For 10 crystals that contain bromine, the mean nearest-neighbour distance, band gap, net spin moment per atom and density were calculated with PBEsol, using the unnamed code, and are collected in the following table.

| crystal | mean nearest-neighbour distance (Å) | band gap (eV) | net moment per atom (μB) | density (g/cm³) |
|---|---|---|---|---|
| CaMnBiBr (Pmm2) | 2.77 | 0.0 | 1.228 | 5.58 |
| CsVBr3 (P6_3/mmc) | 2.83 | 0.2 | 0.600 | 4.58 |
| Na3CrBr6 (P-31c) | 2.63 | 1.7 | 0.300 | 3.53 |
| Tl2OsBr6 (Fm-3m) | 2.71 | 0.0 | 0.222 | 6.96 |
| PaBr4 (I4_1/amd) | 2.81 | 0.0 | 0.200 | 6.01 |
| CsCuBrCl2 (Cmcm) | 2.67 | 0.0 | 0.196 | 4.28 |
| RbKCuBr4 (I-4m2) | 2.67 | 0.2 | 0.141 | 3.30 |
| CsFeBr4 (P4/mmm) | 2.72 | 0.3 | 0.000 | 4.08 |
| RbFeBr4 (P4/mmm) | 2.72 | 0.3 | 0.000 | 3.75 |
| VAsBr (Cmmm) | 2.44 | 0.0 | 0.000 | 5.50 |

The density ranges from 3.30 g/cm³ for RbKCuBr4 to 6.96 g/cm³ for Tl2OsBr6. Where the band gap is larger, the density is mostly lower. An exception is seen with CsFeBr4 and RbKCuBr4: CsFeBr4 has the larger band gap (0.3 eV against 0.2 eV), yet its density (4.08 g/cm³) is higher than that of RbKCuBr4 (3.30 g/cm³).